### Zirconium vacancies in crystals that contain silicon: computed maximum shift of a host atom and outward shift of the neighbours

Listed are 11 zirconium vacancies in crystals that contain silicon with their maximum shift of a host atom and outward shift of the neighbours, all calculated with r2SCAN as implemented in the unnamed code.

```
crystal,crystal structure,defect,max. shift of a host atom (Å),mean outward shift of neighbours (Å)
Zr2HfTiSi4,Pm,"Zr vacancy (site 1 of 2), cell of 31 atoms",0.13,-0.1
Zr3TiPt4Si4,Pm,"Zr vacancy (next to 6 Pt, 5 Si and 4 Zr), cell of 23 atoms",0.13,0.0
Zr2PtIr3Si4,P-4m2,"Zr vacancy, cell of 29 atoms",0.15,0.0
ZrTiSi2,Pmc2_1,"Zr vacancy, cell of 31 atoms",0.15,-0.1
ZrTi3Si4,Cmc2_1,"Zr vacancy, cell of 31 atoms",0.17,-0.1
ZrSi2,Cmcm,"Zr vacancy, cell of 29 atoms",0.19,-0.1
Zr2WSi2,P4/mbm,"Zr vacancy, cell of 29 atoms",0.20,-0.1
ZrTaIr2Si2,Pmn2_1,"Zr vacancy, cell of 23 atoms",0.21,-0.1
ZrTiSi4,Amm2,"Zr vacancy, cell of 29 atoms",0.21,-0.1
Zr2HfTiSi8,Cm,"Zr vacancy (site 2 of 2), cell of 35 atoms",0.22,-0.1
ZrPt3Si4,Pm,"Zr vacancy, cell of 31 atoms",0.44,-0.2
```

As a rule, though not strictly, the maximum shift of a host atom falls as the outward shift of the neighbours rises in this table. The tendency does not hold for the Zr vacancy in Zr2PtIr3Si4 and the Zr vacancy in Zr2HfTiSi4. With a larger outward shift of the neighbours (0.0 Å against −0.1 Å), the Zr vacancy in Zr2PtIr3Si4 still has a larger maximum shift of a host atom (0.15 Å against 0.13 Å).